### Defect formation energy and maximum shift of a host atom of point defects in crystals that contain copper: calculated values

The following table holds the defect formation energy and maximum shift of a host atom of 14 point defects in crystals that contain copper. The values come from calculations in GPAW 26.7.0 with PBEsol.

```
crystal   crystal structure                                                               defect  defect formation energy (eV)  max. shift of a host atom (Å)
Cu3Se2              P-42_1m                                  Cu-on-Se antisite, cell of 30 atoms                           1.7                           0.21
Al4Cu                I4/mmm                                     O interstitial, cell of 26 atoms                          −3.4                           0.16
InCuSeS                Pmm2                                         Cu vacancy, cell of 31 atoms                           0.6                           0.15
CuPt                   R-3m                                         Cu vacancy, cell of 31 atoms                           1.3                           0.02
Al6CuPt2              P-3m1                                    Cu interstitial, cell of 37 atoms                          −0.4                           0.08
Al4CoCu              P4/mmm                                  Al-on-Cu antisite, cell of 24 atoms                           1.1                           0.10
Al2Cu                I4/mcm                                  Al-on-Cu antisite, cell of 24 atoms                           0.4                           0.09
KCu3O2                 R-3m                                         Cu vacancy, cell of 23 atoms                          −0.3                           1.01
MgCuP                  Pnma                                          P vacancy, cell of 23 atoms                           2.5                           0.21
Hf2Cu                I4/mmm  Hf vacancy, −1% biaxial strain in the (001) plane, cell of 26 atoms                           3.0                           0.08
LiCu3                I4/mmm                                         Li vacancy, cell of 31 atoms                           1.4                           0.05
Al5CuWMo             P4/mmm                                  Al-on-Cu antisite, cell of 32 atoms                          −0.4                           0.07
MgCu4Sn               F-43m                                         Mg vacancy, cell of 23 atoms                           1.8                           0.18
Cu3N              ReO3 type                                     F interstitial, cell of 33 atoms                          −2.1                           0.03
```

No consistent trend connects the defect formation energy with the maximum shift of a host atom here. Only neutral defects are considered. Atoms removed or added are exchanged with the pure elements.